Crystals that contain oxygen: band gap and volume per atom

Calculated band gap and volume per atom of 16 crystals that contain oxygen. Method PBE, program VASP.

| crystal | band gap (eV) | volume per atom (Å³) |
|---|---|---|
| CO2 (C222_1) | 6.8 | 8.143 |
| W2SiGeO8 (Cmm2) | 0.0 | 10.150 |
| Al2GaIn3O9 (P-3m1) | 0.0 | 10.822 |
| LuHO2 (Pmn2_1) | 4.3 | 11.196 |
| Na2BiPO6 (R-3) | 0.4 | 11.245 |
| Y2Ge2O7 (Fd-3m) | 3.0 | 11.428 |
| Na2VZnO4 (P-6m2) | 0.0 | 13.442 |
| Hf3TiO8 (C222) | 3.0 | 13.537 |
| Ca2GaAuO4 (P4/mmm) | 0.0 | 13.738 |
| W3MoO12 (Pmm2) | 0.4 | 14.378 |
| MoO3 (P4/nmm) | 0.0 | 14.746 |
| BaSrMnSnO6 (P3m1) | 1.6 | 15.286 |
| CuAgO (Cmme) | 0.2 | 15.838 |
| NbSeO (Cmmm) | 0.0 | 16.835 |
| Ta2O5 (I4/mmm) | 1.7 | 19.259 |
| K2MgZrO4 (F-43m) | 2.0 | 22.403 |

K2MgZrO4 has the largest volume per atom (22.403 Å³), and CO2 has the smallest volume per atom (8.143 Å³). No clear link between volume per atom and band gap appears here. Volume per atom hardly separates Hf3TiO8 and Ca2GaAuO4 (13.537 Å³, 13.738 Å³), but band gap does (3.0 eV, 0.0 eV). PBE usually gives volumes slightly larger than measured, and so densities slightly too low.